### A table of minimum optical phonon frequency, mean nearest-neighbour distance and maximum zone-centre phonon frequency without LO shift for crystals of three elements

Here, 15 crystals of three elements are listed with their minimum optical phonon frequency, mean nearest-neighbour distance and maximum zone-centre phonon frequency without LO shift. Each value was computed with PBEsol in VASP 6.6.1.

```
crystal  structure  min. optical phonon at Γ (cm⁻¹)  mean nearest-neighbour distance (Å)  max. phonon at Γ, no LO shift (cm⁻¹)
RbKAu2     Heusler                               31                               3.4235                                107.54
AgAuI2         R3m                               16                               2.7675                                124.85
K3IBr2       P-6m2                               43                               3.3358                                153.64
CsNaSe      P4/nmm                              −80                               2.9830                                203.55
Ca2AsBr      P-6m2                               75                               2.8956                                212.19
LaYSi       I4/mmm                               56                               3.0626                                257.20
CdPbP2       P-4m2                               47                               2.5613                                290.87
W2Si3Ge       P4mm                              132                               2.5968                                437.44
Y5InN6        P2/m                               90                               2.3925                                564.90
SrHfN2        R-3m                               98                               2.3318                                604.17
LiCuO2        C2/m                              161                               1.8989                                642.18
Zr3HfO8      P-4m2                               45                               2.0719                                651.49
HfWC          P3m1                              119                               2.1720                                659.60
Sr2MoO4     I4/mmm                              102                               2.1196                                700.23
B2AsN          R3m                              221                               1.7139                                974.93
```

Crystals with a larger mean nearest-neighbour distance tend to have a lower maximum zone-centre phonon frequency without LO shift. This is a general trend and not a strict rule. One exception can be seen when LaYSi is compared with AgAuI2. LaYSi has the larger mean nearest-neighbour distance, 3.0626 Å against 2.7675 Å. But its maximum zone-centre phonon frequency without LO shift is higher, 257.20 cm⁻¹ against 124.85 cm⁻¹. The table spans values of the mean nearest-neighbour distance from 1.7139 Å to 3.4235 Å. The top value is found for RbKAu2. The bottom value is found for B2AsN. Some frequencies in the table are given as negative numbers. These negative values represent imaginary frequencies. A structure with an imaginary frequency is not stable in this form.